## Crystals that contain titanium: Poisson's ratio, Debye temperature and elastic constant C44

The table below lists Poisson's ratio, Debye temperature and elastic constant C44 for 13 crystals that contain titanium. All values were calculated at the EAM level with LAMMPS 22 Jul 2025.

```
crystal           Poisson's ratio  elastic Debye temperature (K)  C44 (GPa)
TiAg3 (P6_3/mmc)            0.366                         246.67       25.8
TiAl2Cu (R3m)               0.333                         356.49       27.4
TiAlCu (P3m1)               0.336                         346.70       28.7
Ti2Co3Ag (R-3m)             0.344                         363.12       45.0
MgZr2Ti (P4/mmm)            0.354                         310.40       51.5
TiAlCu2 (P4/mmm)            0.339                         309.85       63.6
Ti2NiCu (P4/nmm)            0.354                         333.21       77.6
TiCu4W (F-43m)              0.312                         359.65       77.9
Ti4W5 (P-3m1)               0.303                         372.52       87.9
TiNi (CsCl type)            0.351                         362.64       92.6
TiNiWMo (F-43m)             0.326                         359.18       98.8
TiMo (CsCl type)            0.293                         448.16      102.1
TiMo8 (I4/mmm)              0.295                         456.64      109.3
```

In this table the elastic constant C44 is highest for TiMo8 and lowest for TiAg3, with values of 109.3 GPa and 25.8 GPa. The Debye temperature and the elastic constant C44 broadly rise together: a higher Debye temperature usually comes with a higher elastic constant C44. TiAl2Cu and TiAlCu2 do not follow this tendency. TiAl2Cu has the higher Debye temperature (356.49 K against 309.85 K), but its elastic constant C44 (27.4 GPa) is lower than that of TiAlCu2 (63.6 GPa). A further exception is Ti2Co3Ag. Its Debye temperature is higher than that of Ti2NiCu (363.12 K against 333.21 K), yet its elastic constant C44 is lower (45.0 GPa against 77.6 GPa).